### Data for films with (0001) faces: calculated density of states near the Fermi level and work function

The table below lists the density of states near the Fermi level and work function of 13 films with (0001) faces. All values were calculated with PBEsol in VASP. The crystal structures were relaxed beforehand with PBE, a different method from the one used for the values here.

```
crystal,crystal structure,film,DOS within 0.2 eV of the Fermi level (states/eV per atom),work function (eV)
NbCo3(0001),P6_3/mmc,8.3 Å,1.89,5.1
GeSn(0001),R-3m,"21.5 Å, H-capped",0.04,4.6
Ti3Se4(0001),P6_3/m,8.9 Å,0.85,4.5
Fe3CoPd(0001),–,"8 Å, Pd at the surface",1.00,4.5
W3Mo(0001),R-3m,5.5 Å,0.99,4.2
Sc2Hf3Cd3(0001),–,"10 Å, Cd at the surface",0.97,4.0
HfSn2(0001),P6_222,5.1 Å,0.90,3.9
Sc2Hf3Ta3(0001),–,"10 Å, Ta at the surface",1.21,3.9
CuS(0001),P6_3/mmc,13.7 Å,0.24,3.8
NbC(0001),–,"9 Å, Nb at the surface",0.41,3.7
TaNb3Mn2(0001),–,"11 Å, Ta at the surface",1.01,3.6
Lu(0001),hcp,10.9 Å,2.33,3.4
Li2AuP(0001),P6_3/mmc,3.9 Å,0.05,1.6
```

The work function ranges from 1.6 eV for Li2AuP(0001) to 5.1 eV for NbCo3(0001). No clear connection between the work function and the density of states near the Fermi level can be seen in these data.